## Formation energy and mean nearest-neighbour distance of crystals of space group Pm

Calculated formation energy and mean nearest-neighbour distance of 17 crystals of space group Pm (PET-OMat-S, UPET). Whether all of these crystals can be made does not follow from the calculations. Some are known only on paper.

```
crystal       formation energy (eV/atom)  mean nearest-neighbour distance (Å)
AlGa2BN4                          -0.741                               1.7566
SiGe2Sn3N8                        -0.030                               1.8773
ScAl2GaN4                         -1.230                               1.9271
Si4GeC3                            0.085                               1.9594
Si3Pb5C4                           0.830                               2.0875
ZnBe2Al2Ni                        -0.009                               2.2784
Ti2IrRuSi4                        -0.509                               2.4240
Al2Co5Cu3                          0.048                               2.4613
AlGa2As3                          -0.380                               2.4858
Pd3PtSi2Ge2                       -0.505                               2.4903
Zn2TeSe                           -0.577                               2.5366
GaIn3As2P2                        -0.231                               2.5404
Zn3Ni3Ge2                         -0.116                               2.5481
Ta2PtWSi2Ge2                      -0.068                               2.5560
Mg4Te2SeS                         -1.089                               2.5936
W4Si7Ge                           -0.269                               2.6095
CuAgPdSn                          -0.174                               2.7674
```

CuAgPdSn has the largest mean nearest-neighbour distance (2.7674 Å), AlGa2BN4 the smallest mean nearest-neighbour distance (1.7566 Å). Across the table, mean nearest-neighbour distance and formation energy vary without a clear relation. Although Ta2PtWSi2Ge2 and Mg4Te2SeS have almost equal mean nearest-neighbour distance (2.5560 Å, 2.5936 Å), the formation energy is -0.068 eV/atom for Ta2PtWSi2Ge2 and -1.089 eV/atom for Mg4Te2SeS.